This table covers 16 crystals that contain titanium. The columns give mean nearest-neighbour distance and Fermi velocity, calculated with AM05 in SIESTA 5.4.2.

```
crystal                mean nearest-neighbour distance (Å)  mean Fermi velocity (×10⁵ m/s)
Ti2NiMo (Heusler)                                   2.6315                            3.49
TiAl3 (I4/mmm)                                      2.6985                            4.72
TiCo (WC type)                                      2.4960                            2.22
TiNbC (P3m1)                                        2.1364                            2.64
TiMoN2 (P-6m2)                                      2.1305                            2.73
TiN (rock salt)                                     2.1069                            7.38
Ti2RuMo (Heusler)                                   2.6722                            4.85
TiS (WC type)                                       2.4541                            2.17
TiTaRuW (F-43m)                                     2.7072                            4.75
TiPt3 (Cu3Au type)                                  2.7502                            2.71
TiFeSb (half-Heusler)                               2.5481                            1.81
TiAlMo2 (P4/mmm)                                    2.6300                            3.89
TiAlNiRu (P4mm)                                     2.5557                            3.67
TiTa2Al (P4/mmm)                                    2.7944                            2.92
TiAg (P4/nmm)                                       2.7536                            4.22
TiC (rock salt)                                     2.1473                            5.63
```

The mean nearest-neighbour distance varies without clear relation to the Fermi velocity. For TiMoN2 and TiPt3, the Fermi velocity is close: 2.73 ×10⁵ m/s and 2.71 ×10⁵ m/s. The mean nearest-neighbour distance, however, is 2.1305 Å for TiMoN2 and 2.7502 Å for TiPt3. TiTa2Al has the largest mean nearest-neighbour distance in the table, 2.7944 Å. The smallest mean nearest-neighbour distance belongs to TiN, with 2.1069 Å.